# Films with (010) faces: electron affinity, mean nearest-neighbour distance and ionisation energy

This screening covers 13 films with (010) faces. For each crystal, the electron affinity, mean nearest-neighbour distance and ionisation energy were computed at the PBEsol level using GPAW 26.7.0.

| crystal | crystal structure | film | electron affinity (eV) | mean nearest-neighbour distance (Å) | ionisation energy (eV) |
|---|---|---|---|---|---|
| Cs2HfS3(010) | P2_1/m | 5.8 Å | 2.465 | 2.7040 | 4.224 |
| CsGaSe3(010) | P2_1/c | 12.8 Å | 2.496 | 2.6323 | 4.341 |
| ZrO2(010) | Pnma | 8.0 Å | 2.661 | 1.9487 | 7.290 |
| ZnCd3Se2S2(010) | Cm | 4.1 Å | 3.676 | 2.3811 | 6.047 |
| Zn5HgTe6(010) | Cm | 13.0 Å | 3.742 | 2.6101 | 5.078 |
| Al2AsP(010) | Pmc2_1 | 20.4 Å | 4.069 | 2.3877 | 5.380 |
| Ga2Se3(010) | – | 12 Å, Se at the surface | 4.127 | 2.3789 | 5.396 |
| BaTiAg2Se4(010) | I222 | 3.7 Å | 4.145 | 2.5359 | 5.585 |
| CrCdTe2(010) | R3m | 4.5 Å | 4.165 | 2.6752 | 4.185 |
| AgBi2S3Br(010) | P2_1/m | 10.0 Å | 4.192 | 2.5752 | 5.284 |
| BiSbTe2Se(010) | Cm | 8.5 Å | 4.294 | 2.7596 | 4.742 |
| SnS(010) | Pnma | 6.0 Å | 4.295 | 2.4937 | 4.939 |
| Ga2SeS2(010) | Cc | 13.1 Å | 4.611 | 2.3129 | 6.040 |

Of all crystals listed, ZrO2(010) has the highest ionisation energy (7.290 eV). CrCdTe2(010) has the lowest ionisation energy (4.185 eV). In this table, the mean nearest-neighbour distance mostly falls as the ionisation energy rises. A few crystals may depart from this. The trend does not hold for BaTiAg2Se4(010) and Al2AsP(010). BaTiAg2Se4(010) has a higher ionisation energy than Al2AsP(010) (5.585 eV and 5.380 eV). Its mean nearest-neighbour distance of 2.5359 Å is still larger than the 2.3877 Å of Al2AsP(010).